### Films that contain tellurium: band gap, electron affinity and ionisation energy

For 15 films that contain tellurium, the band gap, electron affinity and ionisation energy given here were computed at the HSE06@PBE level using GPAW. Structural relaxation was carried out beforehand with r2SCAN, and the resulting structures were used without further change.

| crystal | crystal structure | film | band gap (eV) | electron affinity (eV) | ionisation energy (eV) |
|---|---|---|---|---|---|
| Zn2TeSe(11-20) | P3m1 | 6.3 Å | 2.94 | 3.24 | 6.180 |
| MgTe(10-10) | wurtzite | 15.8 Å | 3.22 | 3.05 | 6.272 |
| MgTe2(110) | Pa-3 | 9.9 Å | 1.79 | 3.60 | 5.391 |
| Zn3TeSeS(100) | Imm2 | 8.1 Å | 2.43 | 3.43 | 5.865 |
| MgHg2Te3(100) | I-4m2 | 9.2 Å | 1.66 | 3.94 | 5.604 |
| Ag4TeSe(010) | Pc | 8.7 Å | 1.12 | 4.23 | 5.352 |
| ZnCdHgTe3(010) | Imm2 | 9.0 Å | 1.79 | 3.71 | 5.506 |
| ZnTe(110) | zinc blende | 17.1 Å | 2.36 | 3.26 | 5.625 |
| ZnBeHgTe3(010) | Cm | 4.3 Å | 2.70 | 3.09 | 5.796 |
| Cd3TeSeS(100) | Imm2 | 6.5 Å | 1.95 | 3.89 | 5.840 |
| BaTeS2(100) | P-42_1m | 10.8 Å | 1.84 | 3.79 | 5.626 |
| Ca2TeSe(11-20) | R3m | 9.5 Å | 3.20 | 2.50 | 5.705 |
| Cd2TeSe(100) | Pmn2_1 | 6.7 Å | 2.17 | 3.76 | 5.931 |
| GaTlTe2(100) | I4/mcm | 12.5 Å | 1.14 | 4.55 | 5.692 |
| ZnCdTe2(010) | Cm | 8.8 Å | 2.29 | 3.41 | 5.705 |

In general, the electron affinity falls as the band gap rises, though not in every case. One departure concerns Cd3TeSeS(100) and MgTe2(110). The band gap is 1.95 eV for Cd3TeSeS(100) and 1.79 eV for MgTe2(110), while the electron affinity is 3.89 eV and 3.60 eV respectively, so the electron affinity of Cd3TeSeS(100) is larger despite the larger band gap. The largest electron affinity in the table belongs to GaTlTe2(100) (4.55 eV), and the smallest to Ca2TeSe(11-20) (2.50 eV).